Calculated formation energy and maximum atomic spin moment for 9 crystals that contain copper are tabulated here. Method: PBEsol, program: GPAW. Mean atomic mass comes from the formula alone, not from the calculations.

\begin{tabular}{lrrrr}
\hline
crystal & structure & formation energy (eV/atom) & mean atomic mass (u) & max. spin moment of an atom (μB) \\
\hline
K2CuWF6 & Fm-3m & -2.03 & 44 & 2.14 \\
Cr2CuAgO4 & C2/m & -1.36 & 42 & 2.68 \\
TiZnCu2Te4 & Aem2 & -0.20 & 94 & 0.18 \\
VCuTeSe & Pmm2 & -0.13 & 80 & 1.90 \\
NiCu & C2 & 0.04 & 61 & 0.25 \\
NbFeCo3Cu3 & P-4m2 & 0.05 & 65 & 2.78 \\
InFe3Cu4 & Pmmm & 0.15 & 67 & 2.50 \\
Cu2NCl & P3m1 & 0.29 & 44 & 0.19 \\
CrFeCoCu & F-43m & 0.34 & 58 & 2.50 \\
\hline
\end{tabular}

The formation energy ranges from −2.03 eV/atom for K2CuWF6 to 0.34 eV/atom for CrFeCoCu. Across these entries the formation energy and the mean atomic mass vary without a clear pattern between them. The 3 crystals that contain iron have a mean formation energy of 0.18 eV/atom. The others average −0.56 eV/atom. Whether every crystal here can actually be made is not settled by calculations of this kind. Some are known only on paper.